### Computed density of states near the Fermi level, degree of spin polarisation near the Fermi level and net spin moment per atom for crystals that contain platinum

The table below collects the density of states near the Fermi level, degree of spin polarisation near the Fermi level and net spin moment per atom for 9 crystals that contain platinum, computed with WC in FLEUR. Just so it's clear where the structures come from, they had been relaxed with PBEsol beforehand, not with the method used for these values. Unlike the other columns, the mean atomic mass follows from the formula alone.

<table>
<tr><th>crystal</th><th>structure</th><th>DOS within 0.2 eV of the Fermi level (states/eV per atom)</th><th>mean atomic mass (u)</th><th>degree of spin polarisation (%)</th><th>net moment per atom (μB)</th></tr>
<tr><td>V2CoPtSi4</td><td>Pm</td><td>0.497</td><td>59</td><td>5.48</td><td>0.0</td></tr>
<tr><td>Fe2Pt</td><td>R32</td><td>1.057</td><td>102</td><td>51.49</td><td>1.9</td></tr>
<tr><td>FeCoNiPt</td><td>P4/mmm</td><td>0.801</td><td>92</td><td>56.84</td><td>1.4</td></tr>
<tr><td>Fe2Ni4PdPt</td><td>Pmmm</td><td>0.801</td><td>81</td><td>61.17</td><td>1.2</td></tr>
<tr><td>Fe3CoPt2</td><td>P3m1</td><td>1.143</td><td>103</td><td>62.70</td><td>1.7</td></tr>
<tr><td>Fe3CoNiPt</td><td>P4mm</td><td>0.966</td><td>80</td><td>62.96</td><td>1.8</td></tr>
<tr><td>CoNi2Cu4Pt</td><td>P4/mmm</td><td>1.220</td><td>78</td><td>63.62</td><td>0.3</td></tr>
<tr><td>CoNiPt2</td><td>P3m1</td><td>1.158</td><td>127</td><td>64.91</td><td>0.8</td></tr>
<tr><td>AlCo4Ni2Pt</td><td>R-3m</td><td>1.361</td><td>72</td><td>67.48</td><td>0.8</td></tr>
</table>

Nothing in the table has a density of states near the Fermi level above that of AlCo4Ni2Pt, 1.361 states/eV per atom, or below that of V2CoPtSi4, 0.497 states/eV per atom. As a rough rule in this table, a higher density of states near the Fermi level goes along with a higher degree of spin polarisation near the Fermi level, with some exceptions. Not every pair fits. With 1.057 states/eV per atom, Fe2Pt has a higher density of states near the Fermi level than Fe2Ni4PdPt (0.801 states/eV per atom), and still its degree of spin polarisation near the Fermi level of 51.49 % is lower than that of Fe2Ni4PdPt, 61.17 %.